# Formation energy, mean nearest-neighbour distance and density for a set of crystals that contain thorium

Each row is one of 8 crystals that contain thorium. The columns give the formation energy, mean nearest-neighbour distance and density. These are calculated values, obtained with SevenNet-0 in SevenNet. The calculations cannot tell whether each crystal can be made. Some of them are known only from calculations.

\begin{tabular}{lrrr}
\hline
crystal & formation energy (eV/atom) & mean nearest-neighbour distance (Å) & density (g/cm³) \\
\hline
ThZrTiO6 (Cm) & -3.4319 & 2.0138 & 6.1 \\
ThCuAgS3 (Cmcm) & -0.9954 & 2.4768 & 6.4 \\
ThPt2Ge2 (P4/nmm) & -0.9379 & 2.6573 & 13.2 \\
ThSiTe (I4/mmm) & -0.9204 & 3.0602 & 8.0 \\
ThRh3 (Cu3Au type) & -0.7329 & 2.9273 & 12.7 \\
Th3FePt2Pb3 (P-6) & -0.5348 & 2.9480 & 13.6 \\
Th8CdCu3 (P422) & -0.0758 & 3.0059 & 11.2 \\
Th8Cd3Cu (P422) & -0.0570 & 3.1055 & 10.7 \\
\hline
\end{tabular}

Crystals with a larger mean nearest-neighbour distance mostly have a higher formation energy as well. There are exceptions. One exception is ThSiTe. It has a larger mean nearest-neighbour distance than Th3FePt2Pb3 (3.0602 Å against 2.9480 Å), but its formation energy is lower (-0.9204 eV/atom against -0.5348 eV/atom). Among these crystals, the mean nearest-neighbour distance of Th8Cd3Cu is largest, at 3.1055 Å. The mean nearest-neighbour distance of ThZrTiO6 is smallest, at 2.0138 Å.